**Computed elastic constant C44 and longitudinal speed of sound of crystals of space group R-3m that contain nickel**

Listed below are the elastic constant C44 and longitudinal speed of sound of 9 crystals of space group R-3m that contain nickel. The values were calculated with MACE 0.3.16 at the MACE-MPA-0 level. The values of the mean atomic mass are derived from the composition alone and are not results of the calculations.

```
crystal     C44 (GPa)  mean atomic mass (u)  longitudinal speed of sound (km/s)
Co2NiRuSi4         28                    49                               6.271
Al2NiAg            31                    55                               4.880
NiCu5O8            33                    36                               5.943
Al4NiRu            38                    45                               6.001
AlNiCu2            56                    53                               5.426
Co2Ni2Cu           77                    60                               6.007
Ni3Pd              80                    71                               5.737
Ta2Al3Ni          109                    84                               6.012
CoNiRu2           120                    80                               6.269
```

The upper end of the elastic constant C44 range is occupied by CoNiRu2 (120 GPa) and the lower end by Co2NiRuSi4 (28 GPa). A higher mean atomic mass is generally accompanied by a higher elastic constant C44, although the trend is not strict. This tendency is not followed by Co2NiRuSi4 and NiCu5O8. Although the mean atomic mass of Co2NiRuSi4 is higher (49 u against 36 u), its elastic constant C44 of 28 GPa is lower than the 33 GPa of NiCu5O8.